# Crystals that contain sodium: band gaps on the k-point mesh

Table lists 15 crystals that contain sodium with band gaps on the k-point mesh, calculated with r2SCAN in VASP. Structures relaxed beforehand with PBE+U. A gap below 0.1 eV counts as zero. Mean atomic mass: taken from the formula, not computed.

| crystal | mean atomic mass (u) | gap on the k-point mesh (eV) |
|---|---|---|
| NaZr2MnF11 (C2/m) | 31.29 | 3.65 |
| Na4Co2O5 (P2_1/c) | 26.35 | 0.61 |
| NaNi3O2F6 (P2_1/c) | 28.75 | 0.00 |
| NaCo3O2F6 (P2_1/c) | 28.81 | 0.57 |
| Na4Cr5O12 (P-3) | 25.90 | 0.00 |
| Na2Cr3BiO8 (R-3m) | 38.50 | 0.51 |
| NaMn5O8 (Pmna) | 30.41 | 0.00 |
| NaCrS2O8 (C2/m) | 22.26 | 2.41 |
| K4Na2Co2O5 (P4_2/mnm) | 30.79 | 1.01 |
| Na2CoRe2O8 (P-1) | 46.56 | 0.00 |
| NaYV3O8 (P3m1) | 30.21 | 0.33 |
| NaTi2CoO6 (P4mm) | 27.37 | 1.31 |
| NaTi6Mn2O13 (R-3) | 28.55 | 0.31 |
| Na2FeGeO4 (Pmn2_1) | 29.81 | 0.00 |
| RbNa7Mn2O6 (C2/m) | 28.27 | 0.32 |

The mean atomic mass of NaZr2MnF11 (31.29 u) is close to that of K4Na2Co2O5 (30.79 u), but their band gap on the k-point mesh values are 3.65 eV and 1.01 eV. Band gap on the k-point mesh versus mean atomic mass: no discernible pattern.